This table lists the band gap, effective electron mass, volume per atom and effective hole mass of 11 crystals that contain oxygen. All values were calculated with optB88-vdW in SIESTA.

```
crystal    structure  band gap (eV)  electron mass (mₑ)  volume per atom (Å³)  hole mass (mₑ)
TiSi3O8         P2/m           1.22                1.12                   8.7            1.63
SnCO4             C2           0.70                0.44                  10.9            2.73
CaZnO2      I4_1/amd           2.48                0.33                  12.0            1.21
Cd4SiSnO8       P2/m           0.45                0.14                  12.3            4.91
LiBiO3           R-3           0.70                0.30                  13.1            3.28
CaZnO2         P-4m2           1.32                0.26                  13.3            3.14
TaSbN2O         Fmmm           0.31                0.21                  13.3            0.14
La2ScInO6         R3           4.02                0.75                  14.1            1.96
Y2TiPbO6         R32           1.42                2.32                  15.1            4.03
LaHO            Fddd           2.23                0.57                  17.6            1.14
PbO           P4/nmm           1.41                0.33                  21.5            3.62
```

There is no clear link between the band gap and the effective hole mass here. The effective hole mass spans a range from 0.14 mₑ for TaSbN2O to 4.91 mₑ for Cd4SiSnO8.

One caution: whether all of these crystals can actually be made is not something these calculations show. Some exist only on paper.